### Minimum direct gaps of crystals that contain oxygen

For 10 crystals that contain oxygen, minimum direct gaps were calculated with r2SCAN+D3(BJ), using VASP. The results are tabulated below. The crystal structures used here had been relaxed with PBEsol. Mean atomic mass is not a calculated result. It follows from the formula.

```
crystal,structure,minimum direct gap (eV),mean atomic mass (u)
Ga2O3,R-3c,3.68,37.5
Al2O3,C2/c,5.35,20.4
SiO2,P3_221,6.75,20.0
MgZnCdO3,Cm,1.32,41.7
KSbO3,R-3,3.72,41.8
SiO2,Fddd,6.31,20.0
Bi2SO2,I4/mmm,1.93,96.4
KBe2BO3F2,R32,6.87,17.1
LaIn2BiO6,P-3m1,2.87,67.4
Mg6ZnO7,C2/m,4.87,23.1
```

Minimum direct gap and mean atomic mass tend to move in opposite directions: where minimum direct gap is larger, mean atomic mass is usually lower. LaIn2BiO6 and MgZnCdO3 go against this tendency. LaIn2BiO6 has the larger minimum direct gap (2.87 eV against 1.32 eV), yet its mean atomic mass is higher: 67.4 u against 41.7 u. At the top of the minimum direct gap range is KBe2BO3F2 with 6.87 eV. At the bottom is MgZnCdO3 with 1.32 eV.